Table of density, volume per atom and formation energy, calculated with MACE-MPA-0 in MACE, covering 11 crystals that contain lanthanum. The column of mean atomic mass was worked out from the formulae, not calculated.

| crystal | density (g/cm³) | volume per atom (Å³) | mean atomic mass (u) | formation energy (eV/atom) |
|---|---|---|---|---|
| LaAlO3 (R3m) | 5.2 | 13.75 | 42.78 | -3.1822 |
| NaLaZr2O6 (Imm2) | 5.3 | 13.92 | 44.03 | -3.2925 |
| La4AlGa3O12 (R-3) | 6.9 | 11.89 | 49.19 | -2.9918 |
| LaNbO4 (P2/c) | 5.8 | 14.14 | 49.30 | -3.2711 |
| Sr2LaHfO6 (Fm-3m) | 5.8 | 16.80 | 58.86 | -3.0320 |
| LaSiGe (I-4m2) | 5.8 | 22.96 | 79.88 | -0.6645 |
| LaBi2BrO4 (P4/mmm) | 7.6 | 19.02 | 87.60 | -2.1279 |
| LaMo6Se8 (R-3) | 6.9 | 21.54 | 89.76 | -0.7618 |
| LaInTeO (R3m) | 6.1 | 27.05 | 99.33 | -1.8211 |
| La2Te2BrCl (P2_1/c) | 6.1 | 29.65 | 108.06 | -1.9738 |
| LaInRh2Pb (I4mm) | 9.4 | 23.64 | 133.35 | -0.4166 |

Range of volume per atom: from 11.89 Å³ for La4AlGa3O12 up to 29.65 Å³ for La2Te2BrCl. There is a general tendency here for a higher mean atomic mass to go with a larger volume per atom. La4AlGa3O12 goes against this: its mean atomic mass is higher than that of LaAlO3 (49.19 u against 42.78 u), yet its volume per atom of 11.89 Å³ is smaller than the 13.75 Å³ of LaAlO3.